Listed below are the shear modulus, mean nearest-neighbour distance and transverse speed of sound of 10 crystals that contain tungsten, as calculated with PET-OMat-S using UPET.

\begin{tabular}{lrrrr}
\hline
crystal & structure & shear modulus (GPa) & mean nearest-neighbour distance (Å) & transverse speed of sound (km/s) \\
\hline
Nb5Cr4W & P4/mmm & 42 & 2.7051 & 2.127 \\
NbW5 & Cmmm & 118 & 2.7521 & 2.630 \\
W6Mo & Fmmm & 139 & 2.7527 & 2.801 \\
TaWCN & P-6 & 148 & 2.0813 & 3.233 \\
CrW2MoC4 & Cm & 240 & 2.1494 & 4.528 \\
W5Mo3N8 & C2/m & 205 & 2.1736 & 3.911 \\
ZrWSn2Se4S4 & C2/m & 18 & 2.5526 & 1.881 \\
V7WN8 & P-3m1 & 238 & 2.0811 & 5.610 \\
ZrWSn2Se8 & C2/m & 17 & 2.6300 & 1.729 \\
ZrHf2WN4 & Cmmm & 103 & 2.2372 & 2.863 \\
\hline
\end{tabular}

In general, a higher shear modulus is accompanied by a higher transverse speed of sound. Counter to this tendency, the transverse speed of sound of NbW5 (2.630 km/s) is lower than that of ZrHf2WN4 (2.863 km/s), even though the shear modulus of NbW5 is higher (118 GPa vs 103 GPa). With 5.610 km/s, V7WN8 has the highest transverse speed of sound of all crystals in the table, whereas the transverse speed of sound of ZrWSn2Se8 is lowest, at 1.729 km/s.

No conclusion about the synthesis of all of these crystals can be drawn from calculations of this type, and some of them have been described only on paper.